### Volume per atom and longitudinal speed of sound of crystals that contain oxygen

For 17 crystals that contain oxygen, the volume per atom and longitudinal speed of sound were calculated with SevenNet-l3i5. The calculations were done in SevenNet. The table shows the results.

```
crystal	volume per atom (Å³)	longitudinal speed of sound (km/s)
ScAl2GaO6 (R32)	9.857	8.693
TiZn2GeO6 (R3)	10.261	7.086
Li4ZrTiO6 (C2)	9.685	7.069
ScTiGa2O6 (R3)	10.771	7.040
Hf2SiGeO8 (Cmm2)	10.724	6.982
W2SiGeO8 (Cmm2)	10.572	6.807
TiNbO4 (Imm2)	18.561	6.541
ScGaCu2O4 (P-6m2)	12.190	6.297
Ba2SrHf3O9 (P-3m1)	14.630	6.058
Zr7P4O8 (P-1)	16.293	5.967
Gd4LuSc3O12 (P-1)	13.081	5.908
Al4Ag3AuO8 (Imm2)	11.463	5.830
TiAlBi2O6 (P4/mmm)	11.634	5.604
HfTiGaCuO6 (R3)	10.994	5.316
Lu2AlGaO6 (Cm)	12.030	5.065
SrBiSbO6 (P312)	15.951	4.607
NaZr2BiO6 (C2/m)	17.123	3.988
```

Crystals with a larger volume per atom tend to have a lower longitudinal speed of sound. This is a general trend and not a strict rule. One exception can be seen when TiNbO4 is compared with HfTiGaCuO6. TiNbO4 has the larger volume per atom, 18.561 Å³ against 10.994 Å³. But its longitudinal speed of sound is higher, 6.541 km/s against 5.316 km/s.